### Minimum direct gaps of crystals that contain titanium

Below are minimum direct gaps for 11 crystals that contain titanium. The values come from LAK calculations run in VASP 6.6.1. The crystal structures were relaxed beforehand with PBEsol. Mean atomic masses come from the formulas, not from the calculations.

| crystal | structure | mean atomic mass (u) | minimum direct gap (eV) |
|---|---|---|---|
| NaTi2BiO6 | C2/m | 42 | 3.366 |
| HfTiO4 | P-4m2 | 48 | 3.005 |
| ZrTi2Pb3O9 | Cm | 64 | 3.123 |
| ZrTiO4 | P-4m2 | 34 | 3.018 |
| Zr3TiO8 | P-4m2 | 37 | 2.886 |
| HfTi3O8 | C222 | 38 | 2.869 |
| HfTiPb2O6 | Pmm2 | 74 | 2.957 |
| HfTiO4 | Pc | 48 | 3.975 |
| TiSn3O8 | C2/m | 44 | 2.947 |
| KLaTi2O6 | Amm2 | 37 | 2.760 |
| Sr2TiBr2N2 | I4/mmm | 59 | 0.783 |

The minimum direct gap ranges from 0.783 eV for Sr2TiBr2N2 to 3.975 eV for HfTiO4 (Pc). In this table, minimum direct gap and mean atomic mass show no clear relation. Compare HfTiO4 (P-4m2) (minimum direct gap 3.005 eV, mean atomic mass 48 u) with HfTiPb2O6 (minimum direct gap 2.957 eV, mean atomic mass 74 u). Close in the first, clearly apart in the second.